## Calculated formation energy and density of crystals of space group P3m1

For 8 crystals of space group P3m1, I calculated the formation energy and density with PBEsol as implemented in VASP. The results are collected in the following table. The column with the mean atomic mass is determined by the formula of each crystal rather than by the calculations.

| crystal | formation energy (eV/atom) | mean atomic mass (u) | density (g/cm³) |
|---|---|---|---|
| MnCoPt2 | 0.0473 | 126 | 15.38 |
| In4Sb3As | −0.0800 | 112 | 5.66 |
| Ge2SnTe3 | −0.1501 | 108 | 6.43 |
| HfW5CN5 | −0.2331 | 98 | 15.45 |
| Zn4Te2SeS | −0.5132 | 78 | 5.36 |
| ZrWMo4N6 | −0.7300 | 62 | 10.12 |
| TiCr3Mo4N8 | −0.7795 | 44 | 8.00 |
| Sr4Al3GaSi4H4 | −0.4690 | 39 | 3.49 |

Crystals with a higher mean atomic mass tend to have a higher formation energy as well, although the trend is not without exceptions. For ZrWMo4N6 and Sr4Al3GaSi4H4, the trend is reversed: ZrWMo4N6 has the higher mean atomic mass of the two (62 u and 39 u), but the formation energy of ZrWMo4N6 (−0.7300 eV/atom) is lower than that of Sr4Al3GaSi4H4 (−0.4690 eV/atom). The lowest formation energy in this set is that of TiCr3Mo4N8 (−0.7795 eV/atom), and the highest is that of MnCoPt2 (0.0473 eV/atom).